# Table of volume per atom and static permittivity for crystals that contain aluminium

Using the unnamed code with PBEsol, the volume per atom and static permittivity were computed for 9 crystals that contain aluminium. The table below summarises the results.

```
crystal           volume per atom (Å³)  static relative permittivity
ZnAlAsSe (R3m)                  22.576                         11.03
Al2Ga3InP6 (C2)                 21.035                         12.21
RbKAl2F8 (Cmmm)                 13.477                          9.03
Al2GaInN4 (Pmm2)                11.803                         10.12
ScAl5N6 (P3m1)                  11.044                          9.81
Sc2AlInN4 (R-3m)                10.803                         36.53
YSc2Al2N5 (R-3m)                10.628                         37.09
Al5GaN6 (P31m)                  10.614                          8.97
YAlO3 (Pnma)                    10.129                         17.09
```

No crystal in the table exceeded YSc2Al2N5 in static permittivity (37.09), and none fell below Al5GaN6 (8.97). Across these crystals, the static permittivity varied without any evident pattern with respect to the volume per atom.

With almost the same volume per atom (10.628 Å³ against 10.614 Å³), YSc2Al2N5 and Al5GaN6 still differed markedly in static permittivity (37.09 against 8.97). For the 3 crystals in the table that contain scandium, the static permittivity averaged 27.81. The remaining crystals averaged 11.41.